Using MACE-MPA-0 in MACE 0.3.16, we calculated the density, formation energy and mean nearest-neighbour distance of 8 crystals of space group I4/mmm that contain arsenic, and the results are collected in the table below. The figure for mean atomic mass is no product of the calculations: the formula fixes it.

```
crystal      density (g/cm³)  formation energy (eV/atom)  mean atomic mass (u)  mean nearest-neighbour distance (Å)
Ba4As2O                5.029                       -1.52                102.17                                2.935
SrPd2As2               7.352                       -0.78                 90.06                                2.733
BaCu2As2               6.482                       -0.51                 82.85                                2.680
BaNi2As2               6.651                       -0.65                 80.91                                2.575
BaMn2As2               6.440                       -0.59                 79.41                                2.602
Mg3Pb2As2O2            6.468                       -1.00                 74.35                                2.492
CaNi2As2               6.147                       -0.67                 61.46                                2.518
CaFe2As2               6.247                       -0.53                 60.32                                2.461
```

Where the mean nearest-neighbour distance is larger, the mean atomic mass is usually higher as well. The trend is not without exceptions. The mean nearest-neighbour distance of BaMn2As2 is larger than that of BaNi2As2, 2.602 Å compared with 2.575 Å, but the mean atomic mass of BaMn2As2 is lower: 79.41 u against 80.91 u. No crystal in the table has a mean nearest-neighbour distance above that of Ba4As2O, which comes to 2.935 Å, and none falls below that of CaFe2As2, at 2.461 Å.